10 crystals of space group I2_12_12_1 that contain arsenic, lattice parameter a, band gap, effective hole mass and lattice parameter b. All values calculated with r2SCAN in VASP 6.6.1.

| crystal | a (Å) | band gap (eV) | hole mass (mₑ) | b (Å) |
|---|---|---|---|---|
| AlBAs2 | 5.25 | 1.20 | 0.28 | 5.3601 |
| Ga3CuAsPTe2 | 5.76 | 0.51 | 0.17 | 5.7610 |
| MgSiAsP | 5.77 | 1.56 | 0.32 | 5.8476 |
| ZnSiSbAs | 5.81 | 0.68 | 0.16 | 5.8652 |
| MgGeAsP | 5.81 | 1.58 | 0.25 | 5.8919 |
| AlGaSbAs | 5.92 | 1.02 | 0.22 | 5.9240 |
| MgSnAsP | 5.95 | 1.37 | 0.27 | 6.0219 |
| CdSiSbAs | 6.07 | 0.49 | 0.11 | 6.2057 |
| MgSiSbAs | 6.07 | 1.01 | 0.21 | 6.2156 |
| CaSiAsP | 6.68 | 1.46 | 0.37 | 6.7204 |

Effective hole mass: maximum 0.37 mₑ (CaSiAsP), minimum 0.11 mₑ (CdSiSbAs). Band gap and effective hole mass tend to rise together: where band gap is larger, effective hole mass is mostly larger. Against the tendency: band gap 1.58 eV for MgGeAsP and 1.20 eV for AlBAs2, effective hole mass 0.25 mₑ and 0.28 mₑ. The effective hole mass of MgGeAsP is thus smaller despite its larger band gap. Effective hole mass shows no steady trend down the group in the series MgSiAsP 0.32 mₑ, MgGeAsP 0.25 mₑ, MgSnAsP 0.27 mₑ. Mean effective hole mass: 0.17 mₑ for the 4 crystals that contain antimony, 0.28 mₑ for the rest.